We calculate the minimum direct gaps of 12 crystals of two elements with revPBE in FLEUR and collect the values in the table below. All structures were relaxed with PBEsol before these calculations. Unlike the other columns, the mean atomic mass follows directly from the formula.

| crystal | structure | minimum direct gap (eV) | mean atomic mass (u) |
|---|---|---|---|
| ZnTe | P6_3mc | 1.478 | 96.49 |
| MgTe2 | Pa-3 | 1.098 | 93.17 |
| HfO2 | P4_2/nmc | 4.867 | 70.16 |
| RuP2 | Pnnm | 0.998 | 54.34 |
| SiGe | Cm | 1.043 | 50.36 |
| ZnCl2 | Pnnm | 3.450 | 45.43 |
| ZrO2 | P2_1/c | 3.751 | 41.07 |
| ZnO | P4_2/mnm | 0.902 | 40.69 |
| Ge3N4 | Fd-3m | 2.298 | 39.13 |
| CrSi2 | P6_422 | 0.571 | 36.06 |
| TiO2 | P4_2/nmc | 2.519 | 26.62 |
| MgF2 | rutile | 7.303 | 20.77 |

The minimum direct gap ranges from 0.571 eV for CrSi2 to 7.303 eV for MgF2. Across these crystals, the mean atomic mass does not follow the minimum direct gap in any clear way.